### Table of surface energy, band gap, electron affinity and mean nearest-neighbour distance for films with (001) faces

Below are 9 films with (001) faces. For each, the table gives surface energy, band gap, electron affinity and mean nearest-neighbour distance as calculated with PBEsol in Quantum ESPRESSO 7.5.

```
crystal,crystal structure,film,surface energy (J/m²),band gap (eV),electron affinity (eV),mean nearest-neighbour distance (Å)
CsCl(001),rock salt,10.3 Å,0.10,4.744,1.101,3.409
NaBr(001),rock salt,8.9 Å,0.15,4.241,2.133,2.934
MgS(001),rock salt,10.4 Å,0.49,2.890,2.693,2.550
Cd2P3I(001),C2/c,7.4 Å,0.69,0.256,4.541,2.459
Sc2InN3(001),Immm,19.2 Å,2.76,0.440,3.309,2.181
Sr2PdO3(001),Immm,12.7 Å,0.67,0.267,2.593,2.168
MoPbO4(001),I4_1/a,6.0 Å,0.24,3.010,4.076,1.889
Al2Ga2GeO8(001),C2/m,7.6 Å,1.37,1.339,5.411,1.820
Al2Ge2O7(001),C2/c,4.6 Å,1.44,3.309,3.313,1.703
```

The mean nearest-neighbour distance mostly runs against the electron affinity. A larger electron affinity tends to mean a smaller mean nearest-neighbour distance. An example that breaks the trend is Cd2P3I(001), whose electron affinity of 4.541 eV is larger than the 2.593 eV of Sr2PdO3(001), but whose mean nearest-neighbour distance of 2.459 Å is larger than the 2.168 Å of Sr2PdO3(001). Al2Ga2GeO8(001) has the largest electron affinity in the table, 5.411 eV. CsCl(001) has the smallest electron affinity, 1.101 eV.